# Lattice parameter c and minimum direct gap of crystals of space group I-4

Table of lattice parameter c and minimum direct gap, calculated with PBE+D4 in CP2K, covering 6 crystals of space group I-4.

| crystal | c (Å) | minimum direct gap (eV) |
|---|---|---|
| Li2CdSiSe4 | 11.12 | 2.4 |
| Ga2CdTe4 | 11.86 | 1.1 |
| Al4As2PN | 10.37 | 1.0 |
| ZnIn2Se4 | 11.55 | 0.9 |
| In2CdTe4 | 12.49 | 0.8 |
| Ga4As2PN | 10.51 | 0.4 |

Plotted against the lattice parameter c, the minimum direct gap would show no clear pattern for these entries. In2CdTe4 has the largest lattice parameter c, at 12.49 Å. Al4As2PN has the smallest, at 10.37 Å.